Using GPAW 26.7.0 with WC, the effective hole mass and mean nearest-neighbour distance were calculated for 8 crystals that contain oxygen, and the results are collected in the table below.

\begin{tabular}{lrrr}
\hline
crystal & structure & hole mass (mₑ) & mean nearest-neighbour distance (Å) \\
\hline
Ti2SnPbO6 & P4mm & 0.5 & 1.968 \\
LuGaO3 & cubic perovskite & 0.8 & 2.066 \\
ScGaO3 & R-3c & 1.0 & 1.986 \\
K3BrO & Pm-3m & 1.2 & 2.801 \\
SnSiO4 & Cmmm & 1.3 & 1.843 \\
TiSiO4 & Cmmm & 1.8 & 1.831 \\
SiGeO4 & P6\_3 & 2.1 & 1.648 \\
NaCNO & R3m & 2.5 & 1.511 \\
\hline
\end{tabular}

As a rough trend, the effective hole mass is smaller for crystals whose mean nearest-neighbour distance is larger. K3BrO and Ti2SnPbO6 go against this tendency. K3BrO has the larger mean nearest-neighbour distance of the two (2.801 Å against 1.968 Å), but its effective hole mass (1.2 mₑ) is larger than that of Ti2SnPbO6 (0.5 mₑ).